The mean nearest-neighbour distance, work function and surface energy of 8 films with (010) faces that contain germanium are listed in the table below. All values were calculated with r2SCAN in the unnamed plane-wave code.

```
crystal	crystal structure	film	mean nearest-neighbour distance (Å)	work function (eV)	surface energy (J/m²)
GdYGe2(010)	Amm2	4.3 Å	2.73	3.651	1.694
W2MoSi5Ge(010)	Cm	6.8 Å	2.54	4.295	2.281
PdPtSiGe(010)	Pmc2_1	18.3 Å	2.44	4.221	1.619
Rh2SiGe(010)	Pmc2_1	12.9 Å	2.36	4.543	2.266
CuGe2As3(010)	Cc	11.9 Å	2.36	4.693	0.728
NiPtSiGe(010)	Pmc2_1	17.9 Å	2.35	4.688	1.953
CoNiGe2(010)	Pmn2_1	10.7 Å	2.33	4.760	2.388
NiGe(010)	Pnma	8.6 Å	2.31	4.738	1.627
```

Across the table, a larger mean nearest-neighbour distance mostly coincides with a smaller work function. One deviation is seen for W2MoSi5Ge(010) compared with PdPtSiGe(010): the mean nearest-neighbour distance is larger for W2MoSi5Ge(010) (2.54 Å) than for PdPtSiGe(010) (2.44 Å), whereas the work function of W2MoSi5Ge(010) (4.295 eV) is larger than that of PdPtSiGe(010) (4.221 eV). The largest work function in the table is found for CoNiGe2(010) (4.760 eV), and the smallest work function for GdYGe2(010) (3.651 eV). Averaged over the 3 crystals that contain nickel, the work function is 4.729 eV. For the other crystals, the average is 4.281 eV.